## Table of crystals that contain gallium with their effective hole mass, effective electron mass and band gap

Each row of the table belongs to one of 9 crystals that contain gallium and shows its effective hole mass, effective electron mass and band gap, as GPAW calculates them with PBE. Before these calculations, the crystal structures were relaxed with PBEsol.

```
crystal        structure  hole mass (mₑ)  electron mass (mₑ)  band gap (eV)
Al5GaN6             P3m1            0.78               0.296          3.557
AlGa4InAs3P3          P1            0.16               0.095          0.974
Al3GaO6               Cm            3.45               0.354          3.917
AlGaCu2Se4           I-4            0.22               0.079          0.546
AlGa6InO12            P1            3.65               0.243          2.212
Al2Ga2CdHgTe8         C2            0.24               0.146          1.294
AlGaBi2O6             R3            1.72               0.496          2.967
Al3Ga2Sb2As3          Cm            0.16               0.248          0.913
AlGa2SbAs2        Pmn2_1            0.11               0.048          0.606
```

- In most cases, a crystal with a larger band gap also shows a larger effective electron mass.
- The tendency does not hold for Al2Ga2CdHgTe8 and Al3Ga2Sb2As3. Although Al2Ga2CdHgTe8 has a larger band gap (1.294 eV against 0.913 eV), its effective electron mass is smaller than that of Al3Ga2Sb2As3 (0.146 mₑ against 0.248 mₑ).
- The smallest band gap belongs to AlGaCu2Se4 (0.546 eV), the largest band gap to Al3GaO6 (3.917 eV).